# Band gap and formation energy of crystals of space group Cm that contain sulfur

The band gap and formation energy shown here were obtained from rev-vdW-DF2 calculations in VASP 6.6.1 for 9 crystals of space group Cm that contain sulfur.

```
crystal     band gap (eV)  formation energy (eV/atom)
In4Sb4SeS3            0.7                       -0.34
Al2SeS                1.5                       -0.82
WMoS4                 0.9                       -1.01
GeTe3S                0.0                       -0.01
W4TeSe4S3             0.9                       -0.63
Hf3Te2Se3S            0.0                       -1.23
GaIn3Se3S             0.3                       -0.51
HfTiVTe2S4            0.0                       -1.09
ReWMo2S8              0.0                       -0.86
```

The band gap and the formation energy did not appear to be related in any clear way. The highest formation energy in the table was found for GeTe3S, at -0.01 eV/atom, while the lowest formation energy was that of Hf3Te2Se3S, at -1.23 eV/atom.